For 10 crystals of space group R-3m that contain hydrogen, we calculated the density, elastic constant C13 and lattice parameter a with PET-OMat-S, using UPET, and gathered the results in the table.

```
crystal   density (g/cm³)  C13 (GPa)  a (Å)
TiNbH4               5.26     128.60  3.208
LaCeH6               5.63      26.05  3.902
LaScH4               4.33      40.47  3.684
NbSnH4               6.54      35.84  3.561
ZrHfV2H8             6.82     119.95  3.191
LaLuH6               7.11      28.34  3.738
HfPbH6               8.99      45.44  3.301
LaGdH6               6.30      20.77  3.828
ZrNbH4               6.06     114.55  3.325
LaNdH6               5.78      25.24  3.886
```

Look down the table and a trend appears: crystals whose lattice parameter a is larger usually have an elastic constant C13 that is lower. LaCeH6 and LaGdH6 go against this trend. LaCeH6 has the larger lattice parameter a (3.902 Å against 3.828 Å), yet its elastic constant C13 is higher, at 26.05 GPa against 20.77 GPa. TiNbH4 has the highest elastic constant C13 in the table, at 128.60 GPa, and LaGdH6 the lowest, at 20.77 GPa.